Crystals of space group Fd-3m: calculated formation energy and density

For 7 crystals of space group Fd-3m, the formation energy and density were calculated with PET-OMAD-S using UPET, and the results are collected in the table below.

| crystal | formation energy (eV/atom) | density (g/cm³) |
|---|---|---|
| Ta2C | -0.554 | 15.048 |
| HfWC2 | -0.507 | 14.468 |
| ScTaC2 | -0.762 | 9.065 |
| Nb2C | -0.488 | 7.844 |
| Ge3Sb4 | 0.316 | 5.952 |
| Ti2Ge | -0.048 | 5.331 |
| GaH3 | 0.201 | 2.404 |

As a rule, though not in every case, the formation energy is lower where the density is higher. Compare Ta2C with ScTaC2: the former has the higher density, at 15.048 g/cm³ against 9.065 g/cm³, but its formation energy of -0.554 eV/atom is higher than the -0.762 eV/atom of ScTaC2.